## Point defects in crystals that contain carbon: change in volume per atom and distance to the site's neighbours

The table lists the change in volume per atom and distance to the site's neighbours of 14 point defects in crystals that contain carbon, calculated with PBEsol in VASP.

```
crystal     crystal structure                      defect  change in volume (%)  mean distance to neighbours (Å)
Ti4Al2CN                P-3m1                    12.5% Ga                  −0.2                            2.914
Ba2Ag2CS                P-6m2  As-doped, cell of 24 atoms                   3.7                            2.757
Hf2NbCN2                 Pmm2                     12.5% O                   0.4                            2.350
Al4CO4                 Cmc2_1                    12.5% Pb                   5.5                            2.301
YNi2B2C                I4/mmm  Ti-doped, cell of 30 atoms                  −2.3                            2.292
Ti2TaSi3C6               P3m1  Bi-doped, cell of 36 atoms                   2.3                            2.286
ZrTiCN                    R3m   B-doped, cell of 28 atoms                   0.8                            2.258
Si5SnC6                    R3  Bi-doped, cell of 48 atoms                   1.1                            2.247
ZrTa2C3                 P-3m1   W-doped, cell of 24 atoms                  −0.6                            2.212
Ti3WC4                   R-3m   B-doped, cell of 32 atoms                   0.5                            2.185
ZrSiC2                    R3m  Hf-doped, cell of 28 atoms                  −0.2                            2.126
Ti2AlC               P6_3/mmc  Ta-doped, cell of 32 atoms                   0.2                            2.124
Si7Ge3C4                 Imm2                       25% N                   1.3                            2.065
Si4GeC3                 P-43m   N-doped, cell of 32 atoms                  −0.5                            1.978
```

No clear relation between change in volume per atom and distance to the site's neighbours is apparent in this set. Among the listed crystals, change in volume per atom is largest for Al4CO4 with 12.5% Pb (5.5 %) and smallest for Ti-doped YNi2B2C (−2.3 %).